We calculate the formation energy, mean nearest-neighbour distance, Poisson's ratio and longitudinal speed of sound of 8 crystals that contain carbon with LDA in VASP 6.6.1, and the following table reports the results.

| crystal | structure | formation energy (eV/atom) | mean nearest-neighbour distance (Å) | Poisson's ratio | longitudinal speed of sound (km/s) |
|---|---|---|---|---|---|
| Si7PbC8 | P3m1 | 0.07 | 1.889 | 0.194 | 9.419 |
| TiSi3C4 | P3m1 | −0.16 | 1.892 | 0.293 | 9.998 |
| WC | WC type | −0.24 | 2.185 | 0.212 | 7.195 |
| SiC | wurtzite | −0.26 | 1.876 | 0.175 | 12.157 |
| Sc3AlC | Pm-3m | −0.63 | 2.399 | 0.182 | 8.388 |
| TaNb2CN2 | Immm | −1.16 | 2.171 | 0.294 | 7.262 |
| HfTi2CN2 | P-3m1 | −1.79 | 2.149 | 0.220 | 7.943 |
| Hf4CN3 | Pm-3m | −1.96 | 2.246 | 0.235 | 6.297 |

As a rule, though not without exception, the crystals with the higher longitudinal speed of sound show the smaller mean nearest-neighbour distance. One exception concerns Sc3AlC and WC: Sc3AlC has the higher longitudinal speed of sound, 8.388 km/s compared with 7.195 km/s, but its mean nearest-neighbour distance, 2.399 Å, is larger than the 2.185 Å of WC.